**Computed values: minimum optical phonon frequency, volume per atom and Young's modulus of crystals that contain silicon**

Here we look at 11 crystals that contain silicon. For each one, the table gives the minimum optical phonon frequency, volume per atom and Young's modulus as calculated with MACE-MPA-0 using MACE.

```
crystal      structure  min. optical phonon at Γ (cm⁻¹)  volume per atom (Å³)  Young's modulus (GPa)
Si7GeC8            R3m                               90                10.756                    368
VCoSi2            P2_1                              148                11.999                    233
Si3PbC4           P3m1                               91                12.412                    250
Co3RuSi2Ge2         Cm                              105                13.227                    191
Ir4Si3Ge            R3                               95                13.555                    254
Co2NiRuSi8          Cm                               85                13.608                    104
CoIrRuSi6         I4mm                               96                14.521                     87
Pd2PtIrSi4          Pm                               65                14.866                    189
Pt8Si7Ge            Pm                               19                15.381                    170
Si5Ge5Pb2         P3m1                               27                24.555                     68
Mg3SiTe           Pmmm                             -149                26.964                     37
```

Next, compare volume per atom and minimum optical phonon frequency. In this table, a larger volume per atom usually goes along with a lower minimum optical phonon frequency. Not every pair follows it. Compare Co3RuSi2Ge2 and Si7GeC8: the volume per atom of Co3RuSi2Ge2 is 13.227 Å³, that of Si7GeC8 is 10.756 Å³, but for the minimum optical phonon frequency we find 105 cm⁻¹ for Co3RuSi2Ge2 and 90 cm⁻¹ for Si7GeC8, so the minimum optical phonon frequency of Co3RuSi2Ge2 is higher. A second exception appears when we compare CoIrRuSi6 with Si3PbC4. Of the two, CoIrRuSi6 has the larger volume per atom (14.521 Å³ against 12.412 Å³), yet its minimum optical phonon frequency is higher than that of Si3PbC4 (96 cm⁻¹ against 91 cm⁻¹).

Here is a simple rule for reading the table: a negative phonon frequency is really an imaginary one. If such a value appears, the structure is not stable in this form. Whether all of these crystals can be made is not something these calculations show. Some of them exist only on paper.